The table below lists the density and mean nearest-neighbour distance of 12 crystals that contain tungsten, calculated with PET-OMat-S in UPET 0.3.1. No calculation is behind the mean atomic mass. It is fixed by the formula.

```
crystal  structure  density (g/cm³)  mean atomic mass (u)  mean nearest-neighbour distance (Å)
W3C           Pnma            17.74                 140.9                                 2.21
TaW         P4/mmm            17.33                 182.4                                 2.72
Ni2W3         Immm            15.74                 133.8                                 2.62
TaW2C3        Amm2            14.87                  97.4                                 2.22
WN              Cm            14.76                  98.9                                 2.10
CoRuWMo       Pmmm            13.04                 109.9                                 2.69
WMoN2           Cm            12.63                  77.0                                 2.18
TiRh4W       F-43m            11.68                 107.2                                 2.67
TiTaWC3       C2/m            11.68                  74.8                                 2.19
CrWB2         Amm2            11.22                  64.4                                 2.03
Mn3Zn4W     P4/mmm             8.98                  76.3                                 2.61
In2WB2        Imm2             8.93                  87.0                                 2.15
```

At the top of the density range sits W3C with 17.74 g/cm³. At the bottom is In2WB2 with 8.93 g/cm³. Crystals with a higher mean atomic mass mostly have a higher density as well, though not in every case. One exception: In2WB2 has the higher mean atomic mass (87.0 u against 74.8 u for TiTaWC3), yet its density (8.93 g/cm³) is lower than that of TiTaWC3 (11.68 g/cm³). Why is In2WB2 less dense than TiTaWC3 when its atoms are heavier? Each atom takes up more room, 16.2 Å³ against 10.6 Å³, and that accounts for it. CoRuWMo and TaW2C3 form a further exception. CoRuWMo has the higher mean atomic mass (109.9 u against 97.4 u), yet its density (13.04 g/cm³) is lower than that of TaW2C3 (14.87 g/cm³). The lower density of CoRuWMo despite its heavier atoms comes from the space they occupy, 14.0 Å³ per atom against 10.9 Å³ for TaW2C3. Close in mean atomic mass (77.0 u vs. 76.3 u), WMoN2 and Mn3Zn4W still differ clearly in density: 12.63 g/cm³ against 8.98 g/cm³.